I ran SevenNet-l3i5 calculations in SevenNet for 11 crystals of space group Pm and collected their volume per atom, formation energy, density and Young's modulus in the table below.

```
crystal        volume per atom (Å³)  formation energy (eV/atom)  density (g/cm³)  Young's modulus (GPa)
Zn6Be2TeSeS6                   20.4                      -0.722            4.119                  71.52
Zn7HgS8                        21.0                      -0.711            4.511                  69.13
BaNa4SrCd2Sb4                  31.0                      -0.630            4.598                  17.97
YSc6GaN8                       11.8                      -1.646            4.750                 286.22
Zn7HgSe7S                      24.1                      -0.640            5.353                  53.38
CrCoNi2B4                       8.2                      -0.333            6.866                 232.48
Co3PdSi3Ge                     12.9                      -0.455            7.066                 129.24
Ni3IrSi4                       12.9                      -0.561            7.749                 136.48
In3Ag2AuSn2                    24.7                      -0.049            8.375                  17.84
TiCo3Ru3Mo                     13.0                      -0.151            9.946                 151.56
Co2Pt2Si3Ge                    13.8                      -0.546           10.027                 128.01
```

Of all entries, YSc6GaN8 comes out with the highest Young's modulus (286.22 GPa). The lowest Young's modulus is that of In3Ag2AuSn2, at 17.84 GPa. On the whole, the Young's modulus is lower where the volume per atom is larger. TiCo3Ru3Mo and Co3PdSi3Ge go against this. TiCo3Ru3Mo has the larger volume per atom of the two, 13.0 Å³ compared with 12.9 Å³, but its Young's modulus, 151.56 GPa, is higher than the 129.24 GPa of Co3PdSi3Ge. Taking only the 3 crystals that contain sulfur, I get a mean Young's modulus of 64.68 GPa, against 137.47 GPa for all other entries.